The table holds calculated minimum direct gap and lattice parameter a for 6 crystals of space group I4mm that contain oxygen. The method was revPBE, and the program was SIESTA. Note the mean atomic mass column. It is taken from the formula, not from the calculations.

| crystal | minimum direct gap (eV) | mean atomic mass (u) | a (Å) |
|---|---|---|---|
| HfWO5 | 1.5 | 63 | 5.3572 |
| TiWO5 | 0.7 | 45 | 5.2028 |
| TaNbO5 | 1.2 | 51 | 5.3091 |
| WSnO5 | 1.6 | 55 | 5.3970 |
| ZrWO5 | 1.3 | 51 | 5.3743 |
| HfMoO5 | 0.9 | 51 | 5.3431 |

Of all the crystals, WSnO5 has the largest lattice parameter a. It is 5.3970 Å. At the other end stands TiWO5, with 5.2028 Å. There is a trend. A larger minimum direct gap tends to go with a larger lattice parameter a.

The trend has exceptions. One is HfWO5. Its minimum direct gap is 1.5 eV, above the 1.3 eV of ZrWO5. But its lattice parameter a, 5.3572 Å, is smaller than the 5.3743 Å of ZrWO5. Consider TiWO5 5.2028 Å, ZrWO5 5.3743 Å, HfWO5 5.3572 Å. Only one element is replaced, each time by the next one down the group. The lattice parameter a neither rises nor falls all the way.